**Calculated values of Debye temperature and volume per atom for crystals that contain tungsten**

The table lists the Debye temperature and volume per atom of 9 crystals that contain tungsten, calculated with PET-OMat-S in UPET. The mean atomic mass column followed directly from each formula and was not calculated.

```
crystal,elastic Debye temperature (K),mean atomic mass (u),volume per atom (Å³)
WMoO6 (P4/mmm),643.3,46.97,14.130
Ta2Nb2CrWN6 (P-6),506.2,72.30,11.111
W3Si4Ge2 (Fmm2),503.2,89.90,14.232
NbWSi2Ge2 (Cmmm),503.1,79.70,15.082
HfV2WSi4 (Pm),453.6,72.07,14.556
CoNiW2Si8 (P2/m),432.0,59.17,14.421
ZrHfW2Si4 (Pm),398.6,93.72,15.778
Pt4W (I4/m),289.6,192.83,15.526
TiVW (Imma),277.8,94.22,16.106
```

The volume per atom mostly fell as the Debye temperature rose across the table. An exception appeared between NbWSi2Ge2 and CoNiW2Si8. The Debye temperature was 503.1 K for NbWSi2Ge2 and 432.0 K for CoNiW2Si8, but the volume per atom was 15.082 Å³ and 14.421 Å³, so the volume per atom of NbWSi2Ge2 was larger.